**Calculated minimum direct gap, surface energy and mean nearest-neighbour distance of films that contain cadmium**

The table lists the minimum direct gap, surface energy and mean nearest-neighbour distance of 9 films that contain cadmium, calculated with PBE in VASP.

```
crystal           crystal structure    film  minimum direct gap (eV)  surface energy (J/m²)  mean nearest-neighbour distance (Å)
CdSb2(100)                   Pna2_1  17.0 Å                    0.836                    0.2                               2.8338
SrCd2Sb2(11-20)               P-3m1   4.8 Å                    1.295                    0.4                               2.9561
CdSe(110)               zinc blende   8.8 Å                    1.344                    0.3                               2.6313
CdS(110)                zinc blende  12.6 Å                    1.482                    0.3                               2.5233
ZnCd3Te2Se2(010)                 Cm   6.6 Å                    1.488                    0.2                               2.6078
ZnCd2SeS2(010)                 Imm2   4.1 Å                    1.853                    0.3                               2.4095
Mg3CdO4(010)                     Cm   8.4 Å                    2.001                    1.1                               1.9760
HfAl2CdO6(11-20)              P-3m1   5.1 Å                    2.470                    0.8                               1.8647
Mg2ZnCdS4(11-20)               P3m1   8.1 Å                    2.602                    0.4                               2.3834
```

The largest minimum direct gap in the table belongs to Mg2ZnCdS4(11-20) (2.602 eV), the smallest minimum direct gap to CdSb2(100) (0.836 eV). A larger minimum direct gap mostly goes with a smaller mean nearest-neighbour distance, though not in every case. Compared with CdSb2(100), SrCd2Sb2(11-20) has a larger minimum direct gap (1.295 eV versus 0.836 eV) and yet a larger mean nearest-neighbour distance (2.9561 Å versus 2.8338 Å).